The table lists energy above the bulk, mean nearest-neighbour distance and layer spacing for 12 sheets that contain selenium. We compute every value with PET-OMAD-S+D3(BJ), running UPET.

| crystal | form | energy above the bulk (J/m²) | mean nearest-neighbour distance (Å) | layer spacing (Å) |
|---|---|---|---|---|
| W2SeS3 | 5 layers | 0.958 | 2.408 | 5.967 |
| MoSe2 | 2 layers | 0.905 | 2.502 | 6.213 |
| WMoSe4 | 2 layers | 0.923 | 2.506 | 6.230 |
| In3Se2S | 2 layers | 0.496 | 2.569 | 8.002 |
| InSe | 2 layers | 0.505 | 2.626 | 8.118 |
| As2Se3 | 2 layers | 0.710 | 2.626 | 8.897 |
| Bi4SeS5 | 2 layers | 0.576 | 2.754 | 9.017 |
| Bi2Sb2Te2SeS3 | 2 layers | 0.633 | 2.762 | 9.259 |
| Bi2Se3 | 3 layers | 0.649 | 2.865 | 9.303 |
| Bi2TeSe2 | 3 layers | 0.677 | 2.909 | 9.403 |
| SbAsTe2Se | 2 layers | 0.768 | 2.850 | 9.435 |
| ScSbTeSe2 | 2 layers | 0.984 | 2.762 | 9.460 |

ScSbTeSe2 has the highest energy above the bulk in the table, 0.984 J/m², and In3Se2S has the lowest, 0.496 J/m². In this table, mean nearest-neighbour distance and energy above the bulk don't track each other in any clear way. With 2.754 Å for Bi4SeS5 and 2.762 Å for ScSbTeSe2, the mean nearest-neighbour distance barely differs, yet we get 0.576 J/m² and 0.984 J/m² for the energy above the bulk.